**Results for point defects in crystals that contain platinum: density of states near the Fermi level and maximum shift of a host atom**

This section reports density of states near the Fermi level and maximum shift of a host atom of 14 point defects in crystals that contain platinum, computed with PBEsol in VASP 6.6.1.

| crystal | crystal structure | defect | DOS within 0.4 eV of the Fermi level (states/eV per atom) | max. shift of a host atom (Å) |
|---|---|---|---|---|
| Cr3Pt | Pm-3n | Pt vacancy, cell of 31 atoms | 1.3 | 0.15 |
| CoNiPt | I4mm | Pt-on-Co antisite, cell of 27 atoms | 1.2 | 0.13 |
| Co2NiPt | P4/mmm | Co-on-Ni antisite, cell of 32 atoms | 1.2 | 0.01 |
| Fe6NiPt | P4/mmm | Ni-on-Pt antisite, cell of 32 atoms | 1.0 | 0.07 |
| PtRu2 | Immm | Ru-on-Pt antisite, cell of 27 atoms | 0.9 | 0.04 |
| LaPt2Si | R-3m | Si vacancy, cell of 31 atoms | 0.5 | 0.12 |
| CoPtO2 | R-3m | Co vacancy, cell of 27 atoms | 0.5 | 0.08 |
| PdPtSi | I-4m2 | Si-on-Pt antisite, +3% biaxial strain in the (001) plane, cell of 24 atoms | 0.4 | 0.08 |
| Al6CuPt2 | P-3m1 | Al vacancy (next to 6 Al and 4 Pt), cell of 35 atoms | 0.4 | 0.05 |
| HfPtSi2 | Pmn2_1 | Hf vacancy, cell of 31 atoms | 0.3 | 0.21 |
| ZnAl2Ga2Pt | R3m | Pt-on-Zn antisite, cell of 24 atoms | 0.3 | 0.06 |
| ZrPt4MoSi6 | Pm | Pt vacancy (site 1 of 4), cell of 23 atoms | 0.3 | 0.12 |
| PdPt3Si4 | Pm | H interstitial, cell of 33 atoms | 0.3 | 0.17 |
| PtIrSi2 | P2_1/m | Pt-on-Ir antisite, cell of 32 atoms | 0.2 | 0.06 |

Of the crystals listed, the Hf vacancy in HfPtSi2 has the largest maximum shift of a host atom, at 0.21 Å, and the Co-on-Ni antisite in Co2NiPt the smallest, at 0.01 Å. Sorting the crystals by maximum shift of a host atom gives no systematic ordering of the density of states near the Fermi level. The 6 crystals that contain silicon have a mean maximum shift of a host atom of 0.13 Å. For the others the mean is 0.07 Å.